## Computed Fermi velocity and density of states near the Fermi level for crystals of two elements

This table collects the Fermi velocity and density of states near the Fermi level of 7 crystals of two elements. Each value was calculated in VASP 6.6.1 with vdW-DF-cx. All calculations start from structures relaxed beforehand with r2SCAN.

```
crystal,structure,mean Fermi velocity (×10⁵ m/s),DOS within 0.2 eV of the Fermi level (states/eV per atom)
NiRu,P4/mmm,3.8,1.3
InAs,rock salt,8.3,0.6
MoB2,P6/mmm,6.4,0.5
YGa3,Cu3Au type,7.7,0.4
Au3Pd,I4/mmm,9.1,0.3
HfN,rock salt,10.9,0.3
InAg3,Cu3Au type,12.4,0.3
```

Crystals with a higher Fermi velocity tend to have a lower density of states near the Fermi level. The comparison of InAs with MoB2 departs from the trend: the Fermi velocity is 8.3 ×10⁵ m/s for InAs and 6.4 ×10⁵ m/s for MoB2, but the density of states near the Fermi level is 0.6 states/eV per atom and 0.5 states/eV per atom, so InAs has the higher value.